**Data set on crystals of space group I4/mmm, with minimum direct gaps**

r2SCAN calculations in GPAW 26.7.0 gave the minimum direct gaps listed here for 15 crystals of space group I4/mmm. These calculations used structures relaxed previously with PBE. Mean atomic masses were taken from the formulas and were not a result of the calculations.

```
crystal     minimum direct gap (eV)  mean atomic mass (u)
NaLi2F3                         8.2                 15.64
Ca2SiO4                         5.7                 24.61
Na4BrCl3                        5.5                 34.78
Mg2SiO4                         5.2                 20.10
Ba2HfO4                         4.0                 73.88
Ba2ZrO4                         3.7                 61.41
Ba2SnO4                         3.4                 65.34
Rb5H4Cl                         3.2                 46.68
Li2AgF3                         3.0                 29.79
Zn2SiO4                         2.8                 31.83
Y2TeO2                          2.8                 67.48
Cd2SiO4                         2.3                 45.27
Cs2InAuBr6                      1.7                105.70
Bi2SeO2                         1.7                105.79
Ba2HfS4                         1.3                 83.06
```

In most pairs of crystals, the one with the higher mean atomic mass had the smaller minimum direct gap. The comparison of Ba2HfO4 with Zn2SiO4 ran the other way. With 73.88 u against 31.83 u, Ba2HfO4 had the higher mean atomic mass, yet its minimum direct gap of 4.0 eV was larger than the 2.8 eV of Zn2SiO4. Of the crystals listed, NaLi2F3 had the largest minimum direct gap, 8.2 eV, and Ba2HfS4 the smallest minimum direct gap, 1.3 eV.